### How crystals of space group Cm compare in minimum direct gap and formation energy

What follows are the calculated minimum direct gap and formation energy of 6 crystals of space group Cm. The method was WC, and the program was SIESTA.

```json
[
  {"crystal": "Mg5SeS4", "minimum direct gap (eV)": 2.89, "formation energy (eV/atom)": -1.4187},
  {"crystal": "Zr2HfGeO8", "minimum direct gap (eV)": 3.62, "formation energy (eV/atom)": -3.0400},
  {"crystal": "Ga4N3F3", "minimum direct gap (eV)": 0.83, "formation energy (eV/atom)": -1.3299},
  {"crystal": "Ga4As3F3", "minimum direct gap (eV)": 0.67, "formation energy (eV/atom)": -1.2097},
  {"crystal": "Ga4P3F3", "minimum direct gap (eV)": 1.88, "formation energy (eV/atom)": -1.2612},
  {"crystal": "BaSrTi2O6", "minimum direct gap (eV)": 2.25, "formation energy (eV/atom)": -3.4795}
]
```

The formation energy is highest for Ga4As3F3 (-1.2097 eV/atom) and lowest for BaSrTi2O6 (-3.4795 eV/atom). There is a clear tendency here. The formation energy is usually lower when the minimum direct gap is larger.

The tendency does not hold for Mg5SeS4 and BaSrTi2O6. Of the two, Mg5SeS4 has the larger minimum direct gap, at 2.89 eV compared with 2.25 eV. But its formation energy of -1.4187 eV/atom is higher than the -3.4795 eV/atom of BaSrTi2O6. Moving one element down its group yields the series Ga4N3F3 -1.3299 eV/atom, Ga4P3F3 -1.2612 eV/atom, Ga4As3F3 -1.2097 eV/atom. The formation energy goes up every time.